# Minimum optical phonon frequency and Young's modulus for crystals that contain titanium

Below you will find 11 crystals that contain titanium, each with its minimum optical phonon frequency and Young's modulus. These numbers were calculated, not measured: the method is PBEsol, and the program is the unnamed code.

\begin{tabular}{lrrr}
\hline
crystal & structure & min. optical phonon at Γ (cm⁻¹) & Young's modulus (GPa) \\
\hline
TiTaN & P3m1 & 165.24 & 334 \\
TiW2CN2 & P-6m2 & 147.40 & 648 \\
TiWO4 & Cmmm & 140.99 & 294 \\
TiNbAl6 & Cmmm & 129.19 & 240 \\
Ti2TaAl5 & P4/mmm & 104.60 & 203 \\
TiTaIr2 & P4/mmm & 90.16 & 288 \\
TiNb2AlC2 & P6\_3/mmc & 74.26 & 330 \\
Ti3Al2W3 & R32 & 70.53 & 185 \\
Sr4TiSnO8 & C2/m & 59.21 & 169 \\
SrZrTiPbO6 & Pmm2 & 30.74 & 105 \\
BaSrTi2O6 & Fm-3m & -131.47 & 290 \\
\hline
\end{tabular}

- There is a tendency here: a higher minimum optical phonon frequency usually goes along with a higher Young's modulus.
- The trend is not followed by TiNbAl6 and TiNb2AlC2. The minimum optical phonon frequency of TiNbAl6 is higher (129.19 cm⁻¹, against 74.26 cm⁻¹ for TiNb2AlC2), while the Young's modulus of TiNbAl6, at 240 GPa, is lower than the 330 GPa of TiNb2AlC2.
- Ti2TaAl5 and BaSrTi2O6 are another exception: Ti2TaAl5 has the higher minimum optical phonon frequency (104.60 cm⁻¹ against -131.47 cm⁻¹), yet its Young's modulus is lower than that of BaSrTi2O6 (203 GPa against 290 GPa).
- Of all the crystals in the table, TiW2CN2 has the highest Young's modulus, 648 GPa, and SrZrTiPbO6 has the lowest, 105 GPa.

If you spot a negative number among the phonon frequencies below, read it as an imaginary frequency. Imaginary frequencies mean the structure is not stable in the form shown.